Table 1 lists the minimum direct gap, formation energy and volume per atom of 16 crystals that contain tellurium, calculated at the WC level with GPAW 26.7.0.

```json
[
  {"crystal": "Pb3Te2Se", "structure": "I4/mmm", "minimum direct gap (eV)": 0.254, "formation energy (eV/atom)": -0.4040, "volume per atom (Å³)": 31.66},
  {"crystal": "OsTeSe", "structure": "Pmn2_1", "minimum direct gap (eV)": 1.007, "formation energy (eV/atom)": -0.1542, "volume per atom (Å³)": 20.48},
  {"crystal": "Sr3TeO2", "structure": "P-3m1", "minimum direct gap (eV)": 0.340, "formation energy (eV/atom)": -2.2234, "volume per atom (Å³)": 22.17},
  {"crystal": "MgZnCdTe3", "structure": "P3m1", "minimum direct gap (eV)": 0.952, "formation energy (eV/atom)": -0.5200, "volume per atom (Å³)": 31.64},
  {"crystal": "Ca2MgTe3", "structure": "P-3m1", "minimum direct gap (eV)": 2.398, "formation energy (eV/atom)": -1.3769, "volume per atom (Å³)": 29.39},
  {"crystal": "PbTe", "structure": "rock salt", "minimum direct gap (eV)": 0.590, "formation energy (eV/atom)": -0.3673, "volume per atom (Å³)": 33.25},
  {"crystal": "KPTeH2O3", "structure": "Cm", "minimum direct gap (eV)": 3.046, "formation energy (eV/atom)": -1.3896, "volume per atom (Å³)": 16.47},
  {"crystal": "RuTeSe", "structure": "Pmn2_1", "minimum direct gap (eV)": 1.128, "formation energy (eV/atom)": -0.4048, "volume per atom (Å³)": 20.25},
  {"crystal": "Na2Cu2TeSe", "structure": "P4mm", "minimum direct gap (eV)": 0.178, "formation energy (eV/atom)": -0.5220, "volume per atom (Å³)": 20.42},
  {"crystal": "BaHgTe2", "structure": "R-3m", "minimum direct gap (eV)": 0.228, "formation energy (eV/atom)": -0.7672, "volume per atom (Å³)": 34.49},
  {"crystal": "BaBeTe2", "structure": "R-3m", "minimum direct gap (eV)": 0.932, "formation energy (eV/atom)": -0.6212, "volume per atom (Å³)": 29.24},
  {"crystal": "Ga2TeS2", "structure": "I4_1md", "minimum direct gap (eV)": 2.081, "formation energy (eV/atom)": -0.5634, "volume per atom (Å³)": 25.41},
  {"crystal": "In2CdTe4", "structure": "I-4", "minimum direct gap (eV)": 0.765, "formation energy (eV/atom)": -0.3186, "volume per atom (Å³)": 34.19},
  {"crystal": "CdTe", "structure": "wurtzite", "minimum direct gap (eV)": 0.687, "formation energy (eV/atom)": -0.3750, "volume per atom (Å³)": 33.94},
  {"crystal": "Al2TeC", "structure": "I-42d", "minimum direct gap (eV)": 0.630, "formation energy (eV/atom)": -0.1709, "volume per atom (Å³)": 18.54},
  {"crystal": "BaSnTe2", "structure": "R-3m", "minimum direct gap (eV)": 1.189, "formation energy (eV/atom)": -0.9674, "volume per atom (Å³)": 36.60}
]
```

Comparing the formation energy with the minimum direct gap across the table reveals no clear trend. KPTeH2O3 shows the largest minimum direct gap in the set, 3.046 eV, and Na2Cu2TeSe the smallest, 0.178 eV.